**Crystals of space group P4/nmm and their calculated formation energy, mean nearest-neighbour distance and density**

For 12 crystals of space group P4/nmm, the formation energy, mean nearest-neighbour distance and density were calculated with PBEsol, using VASP 6.6.1, and are collected in the table that follows. Unlike the other columns, the mean atomic mass is not calculated but obtained from the formula of each crystal.

| crystal | formation energy (eV/atom) | mean nearest-neighbour distance (Å) | density (g/cm³) | mean atomic mass (u) |
|---|---|---|---|---|
| Na2ScBiSb | −0.154 | 3.04 | 4.6 | 84 |
| CaTi2Sn2 | −0.102 | 2.88 | 5.2 | 75 |
| NaAlGa | −0.072 | 2.80 | 3.1 | 40 |
| LiAl2Hg2 | −0.027 | 2.72 | 7.3 | 92 |
| GaIrRe6 | 0.079 | 2.67 | 19.8 | 172 |
| YPt2Si2 | −1.156 | 2.55 | 10.5 | 107 |
| SmClO | −2.887 | 2.54 | 6.5 | 67 |
| NaNdSO | −2.222 | 2.50 | 4.9 | 54 |
| Zr2CN | −1.483 | 2.28 | 7.0 | 52 |
| BaSrNiAsO6 | −1.871 | 2.05 | 6.5 | 45 |
| CaGaN | −0.821 | 2.03 | 4.4 | 41 |
| VPO5 | −2.317 | 1.55 | 3.3 | 23 |

The formation energy is highest for GaIrRe6, which reaches 0.079 eV/atom, and lowest for SmClO, which has −2.887 eV/atom. A larger mean nearest-neighbour distance is generally accompanied by a higher formation energy in this table. The tendency does not hold in every case. Compare Na2ScBiSb and GaIrRe6: the former has the larger mean nearest-neighbour distance (3.04 Å against 2.67 Å), but its formation energy is lower (−0.154 eV/atom against 0.079 eV/atom). Averaged over the 4 crystals that contain oxygen, the formation energy is −2.324 eV/atom. For the remaining crystals the mean is −0.467 eV/atom.